Using VASP 6.6.1 with PBE+U, the lattice parameter c and maximum atomic spin moment were computed for 12 crystals of space group I-42m that contain fluorine. The table below summarises the results.

```
crystal     c (Å)  max. spin moment of an atom (μB)
LaCo2F8     12.02                               3.1
GdMn2F8     11.40                               6.8
ScNi2F8     10.91                               1.9
Fe4Hg3O6F6   9.06                               4.1
ScMn2F8     10.82                               4.3
YNi2F8      11.27                               2.0
Mg2VF8      10.49                               1.0
YCo2F8      11.31                               3.1
KNi3F10     10.58                               2.3
Zn3Fe4O6F6   8.23                               4.1
RbFe3F10    10.81                               4.4
LaMn2F8     11.91                               4.3
```

Of the crystals in the table, GdMn2F8 had the largest maximum atomic spin moment, at 6.8 μB, and Mg2VF8 the smallest, at 1.0 μB. Within this table, the lattice parameter c showed no consistent dependence on the maximum atomic spin moment. The 3 crystals that contain manganese had a mean maximum atomic spin moment of 5.1 μB, compared with 2.9 μB for the others.